### Data brief on films with (100) faces that contain antimony: ionisation energy and minimum direct gap

This brief covers 13 films with (100) faces that contain antimony. The ionisation energy and minimum direct gap in the table come from my r2SCAN calculations in VASP.

| crystal | crystal structure | film | ionisation energy (eV) | minimum direct gap (eV) |
|---|---|---|---|---|
| GaIn2SbAs2(100) | Imm2 | 4.3 Å | 5.25 | 1.828 |
| In5Sb2P3(100) | Imm2 | 4.3 Å | 5.38 | 1.798 |
| Al3Ga2Sb5(100) | Imm2 | 4.4 Å | 5.24 | 1.621 |
| Al2Ga3Sb5(100) | Imm2 | 4.3 Å | 5.16 | 1.569 |
| AlGa4Sb5(100) | Imm2 | 4.3 Å | 5.09 | 1.513 |
| GaInSb2(100) | Pmn2_1 | 4.5 Å | 5.05 | 1.464 |
| In3SbAs2(100) | I-4m2 | 4.4 Å | 5.04 | 1.343 |
| AlIn2Sb3(100) | I-4m2 | 9.1 Å | 4.86 | 1.076 |
| AlIn2SbAs2(100) | Imm2 | 6.5 Å | 5.09 | 0.896 |
| Ga3In2SbAs4(100) | I-4m2 | 8.4 Å | 4.68 | 0.825 |
| CuSbS2(100) | Pnma | 15.0 Å | 5.10 | 0.667 |
| AlGa2Sb2As(100) | Imm2 | 6.4 Å | 4.91 | 0.600 |
| GaIn4Sb5(100) | I-4m2 | 7.0 Å | 4.76 | 0.477 |

For ionisation energy, the range runs from 4.68 eV for Ga3In2SbAs4(100) up to 5.38 eV for In5Sb2P3(100). Crystals with a higher ionisation energy mostly have a larger minimum direct gap as well, though not in every case.

CuSbS2(100) and In3SbAs2(100) do not fit the tendency. With 5.10 eV against 5.04 eV, CuSbS2(100) has the higher ionisation energy, while its minimum direct gap of 0.667 eV is smaller than the 1.343 eV of In3SbAs2(100). I note that AlGa4Sb5(100) and CuSbS2(100) are close in ionisation energy, 5.09 eV versus 5.10 eV, yet far apart in minimum direct gap, 1.513 eV versus 0.667 eV.